# Table of density, density of states near the Fermi level and volume per atom: crystals of space group P-6m2

We ran WC calculations in GPAW 26.7.0 for 14 crystals of space group P-6m2, and the table shows the resulting density, density of states near the Fermi level and volume per atom.

| crystal | density (g/cm³) | DOS within 0.2 eV of the Fermi level (states/eV per atom) | volume per atom (Å³) |
|---|---|---|---|
| TaMnN2 | 11.36 | 0.493 | 9.646 |
| HfWC2 | 12.29 | 0.310 | 13.047 |
| CrFe3 | 8.82 | 1.344 | 10.335 |
| TaWMo2C4 | 10.38 | 0.307 | 12.096 |
| LaZnAl | 5.57 | 0.957 | 23.001 |
| Ta2NbCN2 | 12.60 | 0.402 | 10.869 |
| TaWMo2P4 | 7.90 | 0.815 | 17.873 |
| TiTa2CN2 | 11.77 | 0.697 | 10.573 |
| LaAlGe | 5.74 | 0.194 | 23.009 |
| LaAlGa | 5.44 | 0.635 | 23.976 |
| Zn2TeSe | 6.79 | 0.224 | 20.637 |
| TaNbC2 | 10.89 | 0.828 | 11.355 |
| SiSn | 4.61 | 0.290 | 26.443 |
| Zn3Pd | 8.82 | 0.319 | 14.233 |

Of all entries, SiSn has the lowest density and Ta2NbCN2 the highest, at 4.61 g/cm³ and 12.60 g/cm³ respectively. As a rule of thumb for this set, the larger the volume per atom, the lower the density, with some exceptions.

One exception is HfWC2. Its volume per atom is larger than that of CrFe3 (13.047 Å³ against 10.335 Å³), yet its density is higher (12.29 g/cm³ against 8.82 g/cm³). Why is HfWC2 denser than CrFe3 despite its larger volume per atom? Its atoms are heavier on average (96.59 u against 54.88 u), and that outweighs the extra volume. Ta2NbCN2 and TaMnN2 also go against the tendency: Ta2NbCN2 has the larger volume per atom of the two (10.869 Å³ against 9.646 Å³), yet its density is higher (12.60 g/cm³ against 11.36 g/cm³). The atoms in Ta2NbCN2 weigh 82.47 u on average and those in TaMnN2 weigh 65.98 u. That difference is what makes Ta2NbCN2 denser, even with its larger volume per atom. Averaged over the 5 crystals that contain carbon, the density is 11.59 g/cm³. For the remaining crystals it is 7.23 g/cm³.